The following table contains bulk moduli for 10 crystals of space group Fm-3m. The values were calculated with the unnamed plane-wave code at the r2SCAN level. The mean atomic mass given in the table is derived from the formula, not from the calculations.

| crystal | bulk modulus (GPa) | mean atomic mass (u) |
|---|---|---|
| Ti3Al | 114 | 42.65 |
| Re | 389 | 186.21 |
| InSb | 55 | 118.29 |
| Zn | 88 | 65.38 |
| AlN | 276 | 20.49 |
| CdSe | 70 | 95.69 |
| Mg | 39 | 24.30 |
| Gd | 35 | 157.25 |
| Ru | 333 | 101.07 |
| Y | 37 | 88.91 |

Of all entries, the bulk modulus is highest for Re (389 GPa) and lowest for Gd (35 GPa). Within this set of crystals, the bulk modulus shows no evident dependence on the mean atomic mass.